This entry collects lattice parameter a, band gap and density of 12 crystals of space group R3m that contain tellurium. We calculated everything with WC, using SIESTA. The mean atomic mass doesn't depend on the calculations at all. It follows from the formula.

| crystal | mean atomic mass (u) | a (Å) | band gap (eV) | density (g/cm³) |
|---|---|---|---|---|
| Zn2TeS | 72.6 | 4.08 | 0.302 | 4.995 |
| HgZnTe2 | 130.3 | 4.43 | 0.275 | 7.022 |
| Mg2TeSe | 63.8 | 4.40 | 1.742 | 3.502 |
| AgInTe2 | 119.5 | 4.62 | 0.000 | 5.826 |
| ZnCdTeSe | 96.1 | 4.33 | 0.716 | 5.598 |
| Hg2TeSe | 151.9 | 4.50 | 0.000 | 7.861 |
| GeTe | 100.1 | 4.21 | 0.494 | 6.153 |
| Cd2Hg5Te7 | 151.5 | 4.65 | 0.000 | 7.110 |
| CdHgTeSe | 129.9 | 4.50 | 0.000 | 6.710 |
| ZnSnTeC | 80.9 | 3.85 | 0.000 | 6.159 |
| MgSnTeSe | 87.4 | 4.23 | 0.145 | 5.413 |
| MgCdTe2 | 98.0 | 4.60 | 1.359 | 4.763 |

In most cases the crystal with the higher density has the smaller band gap. Not every pair follows it. For HgZnTe2 the density is 7.022 g/cm³ and for AgInTe2 it is 5.826 g/cm³, but the band gap of HgZnTe2 (0.275 eV) is larger than that of AgInTe2 (0.000 eV). Same story for GeTe versus MgSnTeSe. The density of GeTe is higher, 6.153 g/cm³ compared with 5.413 g/cm³, but its band gap is larger, at 0.494 eV against 0.145 eV for MgSnTeSe. The 3 crystals that contain magnesium have a mean band gap of 1.082 eV. For the others the mean is 0.199 eV. Expect the WC band gaps to be smaller than measured ones, as they usually are.